Using MACE, MACE-MPA-0 calculations were carried out for 10 crystals of space group P-4m2. The table holds their calculated density and volume per atom. The mean atomic masses were derived from the formulas alone.

| crystal | mean atomic mass (u) | density (g/cm³) | volume per atom (Å³) |
|---|---|---|---|
| Ca2FeMoBi4 | 133.48 | 8.315 | 26.657 |
| HfNbSe4 | 97.88 | 7.115 | 22.843 |
| CrMo5Si2 | 73.49 | 8.395 | 14.537 |
| NiIrRu2Ge2 | 99.72 | 11.778 | 14.058 |
| VFeNi3Pd3 | 75.27 | 9.516 | 13.133 |
| Nb3Co8Mo | 70.51 | 9.295 | 12.597 |
| FeCo3Cu3Mo | 64.90 | 9.073 | 11.878 |
| FeCo4Ni3 | 58.46 | 8.758 | 11.084 |
| ZrTa2SiO8 | 50.77 | 7.871 | 10.710 |
| ZrSiO4 | 30.55 | 4.775 | 10.624 |

- Ca2FeMoBi4 had the largest volume per atom, at 26.657 Å³, and ZrSiO4 the smallest, at 10.624 Å³.
- Crystals with a larger volume per atom mostly had a higher mean atomic mass as well.
- HfNbSe4 and NiIrRu2Ge2 went against this tendency. HfNbSe4 had the larger volume per atom (22.843 Å³ against 14.058 Å³), yet its mean atomic mass (97.88 u) was lower than that of NiIrRu2Ge2 (99.72 u).